Density, longitudinal speed of sound and elastic constant C13 across a set of crystals that contain oxygen

Calculated values of density, longitudinal speed of sound and elastic constant C13 for 7 crystals that contain oxygen are collected in the table. The calculations used MACE-MPA-0 in MACE 0.3.16.

| crystal | structure | density (g/cm³) | longitudinal speed of sound (km/s) | C13 (GPa) |
|---|---|---|---|---|
| MnCdO2 | R-3m | 6.546 | 5.7 | 99.7 |
| MgHg3S3O | P3m1 | 6.489 | 3.3 | 44.6 |
| ScGaIn2O6 | R3 | 6.083 | 6.5 | 102.7 |
| LaAl3O6 | R3 | 5.088 | 7.9 | 90.8 |
| KYTi2O6 | P4/mmm | 4.484 | 8.4 | 115.3 |
| MgSiO3 | R3c | 3.854 | 10.1 | 99.8 |
| Sc2O3 | R-3c | 3.831 | 8.5 | 97.6 |

- MnCdO2 shows the highest density here (6.546 g/cm³), Sc2O3 the lowest (3.831 g/cm³).
- Crystals with a higher density mostly have a lower longitudinal speed of sound, though not without exceptions.
- Against the trend, the longitudinal speed of sound of MnCdO2 (5.7 km/s) is higher than that of MgHg3S3O (3.3 km/s), even though the density of MnCdO2 is higher, 6.546 g/cm³ against 6.489 g/cm³.